This table contains 11 films with (010) faces that contain oxygen. Their electron affinity, surface energy and minimum direct gap were not taken from experiment but calculated with PBE in Quantum ESPRESSO 7.5.

```
crystal         crystal structure    film  electron affinity (eV)  surface energy (J/m²)  minimum direct gap (eV)
NaLiCl2O8(010)               Amm2  10.2 Å                     2.2                  0.077                     5.42
TeO2(010)              P2_12_12_1   5.1 Å                     2.8                  0.287                     3.09
Pb2O3(010)                 P2_1/c   5.8 Å                     4.4                  0.399                     1.26
HfTiO4(010)                P2_1/m   7.3 Å                     3.9                  0.493                     3.58
AlInCu2O4(010)               C2/m   6.2 Å                     4.3                  0.735                     0.43
TiO2(010)                    Pbca   9.3 Å                     5.2                  0.796                     2.66
ZrHfO4(010)                  Pmmn   7.2 Å                     2.3                  0.918                     3.65
YNbO4(010)                   C2/c  16.6 Å                     3.7                  1.007                     3.45
MgTi2O5(010)                 Cmcm   9.8 Å                     5.1                  1.109                     2.69
YTaO4(010)                   C2/c   5.5 Å                     3.0                  1.247                     4.07
HfO2(010)                  Pca2_1   5.1 Å                     3.6                  1.612                     3.64
```

The largest electron affinity in the table is found for TiO2(010) (5.2 eV), the smallest for NaLiCl2O8(010) (2.2 eV). The minimum direct gap and the electron affinity largely run in opposite directions: the larger the electron affinity, the smaller the minimum direct gap in most cases. Against this tendency, the minimum direct gap of HfTiO4(010) (3.58 eV) is larger than that of TeO2(010) (3.09 eV), even though the electron affinity of HfTiO4(010) (3.9 eV) is larger than that of TeO2(010) (2.8 eV). The average electron affinity differs between the 3 crystals that contain titanium (4.7 eV) and the rest of the table (3.3 eV).